**Point defects in crystals that contain germanium compared by distance to the site's neighbours and maximum gap near the Fermi level**

Calculations with LDA, run in CP2K 2026.2, supplied the distance to the site's neighbours and maximum gap near the Fermi level of the 14 point defects in crystals that contain germanium collected in the table below.

| crystal | crystal structure | defect | mean distance to neighbours (Å) | max. gap near the Fermi level (eV) |
|---|---|---|---|---|
| GeO2 | rutile | 25% Se | 1.995 | 1.567 |
| Si3Ge4Sn | Pmm2 | B-doped, cell of 32 atoms | 2.100 | 0.232 |
| Si7GeSn2 | Cm | 3.57% B | 2.144 | 0.258 |
| GeSe2 | – | 25% Al, sheet | 2.374 | 0.649 |
| SiGe3 | R3m | Al-doped, cell of 28 atoms | 2.427 | 0.330 |
| MgGeP2 | I-42d | 25% Ag | 2.445 | 1.010 |
| ZnCu2GeS4 | I-42m | In-doped, cell of 40 atoms | 2.482 | 0.250 |
| GeSnSe2 | Pmc2_1 | 12.5% Sb, −0.5% biaxial strain in the (001) plane | 2.714 | 0.495 |
| GeSnSe2S2 | Pm | Bi-doped, cell of 24 atoms | 2.774 | 0.277 |
| Ge2Bi2Te5 | P-3m1 | As-doped, cell of 36 atoms | 2.876 | 0.372 |
| ScGe2SbTe5 | P3m1 | 5% Cl | 2.967 | 0.235 |
| GeBi4Te7 | P-3m1 | Cl-doped, cell of 36 atoms | 2.983 | 0.330 |
| GeSnBi4Se8 | – | 25% Pb, sheet | 2.990 | 0.332 |
| GeSb2Te4 | – | 12.5% Pb, sheet | 3.114 | 0.491 |

At one end of the range stands GeO2 with 25% Se, whose maximum gap near the Fermi level of 1.567 eV is the largest here. At the other end is B-doped Si3Ge4Sn, with 0.232 eV. Comparing the maximum gap near the Fermi level with the distance to the site's neighbours reveals no obvious pattern among these crystals. Although B-doped Si3Ge4Sn and ScGe2SbTe5 with 5% Cl share almost the same maximum gap near the Fermi level, namely 0.232 eV and 0.235 eV, they differ markedly in distance to the site's neighbours, with 2.100 Å and 2.967 Å.